## Computed bulk modulus and lattice parameter a for crystals of the Cu3Au type

The table below lists the bulk modulus and lattice parameter a of 16 crystals of the Cu3Au type, all calculated with PBE in Quantum ESPRESSO 7.5.

```
crystal  bulk modulus (GPa)  a (Å)
LiCd3                  39.4  4.364
AlPb3                  40.8  4.883
La3Sn                  43.2  5.048
LaTl3                  44.8  4.902
Al3Pb                  49.9  4.417
AuSn3                  60.0  4.639
ScAl3                  86.3  4.104
ScSi3                  94.3  3.966
Zr3Hf                  94.5  4.515
Al3Ni                 115.7  3.843
Al3Rh                 136.9  3.875
Cu3Pd                 147.1  3.715
CuPd3                 164.5  3.877
AlNi3                 182.9  3.566
PdPt3                 231.6  3.956
ScIr3                 245.0  3.942
```

Of all the entries, ScIr3 reaches the highest bulk modulus (245.0 GPa), while LiCd3 has the lowest bulk modulus (39.4 GPa). Crystals with a higher bulk modulus mostly show a smaller lattice parameter a, although not every pair need follow this. PdPt3 and Al3Ni run against this pattern. PdPt3 has the higher bulk modulus (231.6 GPa vs. 115.7 GPa), and still its lattice parameter a, 3.956 Å, is larger than the 3.843 Å found for Al3Ni. Splitting the table, we find a mean bulk modulus of 181.1 GPa for the 3 crystals that contain palladium and of 94.9 GPa for all others.